SIESTA 5.4.2 was used with revPBE to calculate formation energy and volume per atom. The calculations cover 9 crystals of three elements. The table below gives the results.

<table>
<tr><th>crystal</th><th>structure</th><th>formation energy (eV/atom)</th><th>volume per atom (Å³)</th></tr>
<tr><td>Si2GeC</td><td>P3m1</td><td>0.3950</td><td>15.937</td></tr>
<tr><td>Cu6TeS5</td><td>P3m1</td><td>-0.0412</td><td>19.677</td></tr>
<tr><td>ReWP2</td><td>Pmm2</td><td>-0.2068</td><td>14.679</td></tr>
<tr><td>ZnSiP2</td><td>Ama2</td><td>-0.2228</td><td>20.146</td></tr>
<tr><td>TiWC2</td><td>P4/mmm</td><td>-0.4867</td><td>10.388</td></tr>
<tr><td>NbReP2</td><td>Pmm2</td><td>-0.5788</td><td>15.160</td></tr>
<tr><td>MnFeF4</td><td>Cmmm</td><td>-2.2575</td><td>13.484</td></tr>
<tr><td>Sr3Mo2O7</td><td>I4/mmm</td><td>-2.4404</td><td>14.002</td></tr>
<tr><td>BaSrO2</td><td>P4/mmm</td><td>-2.6126</td><td>20.409</td></tr>
</table>

The highest formation energy in the table is that of Si2GeC, 0.3950 eV/atom. The lowest is that of BaSrO2, -2.6126 eV/atom. The volume per atom does not follow the formation energy in any clear way here.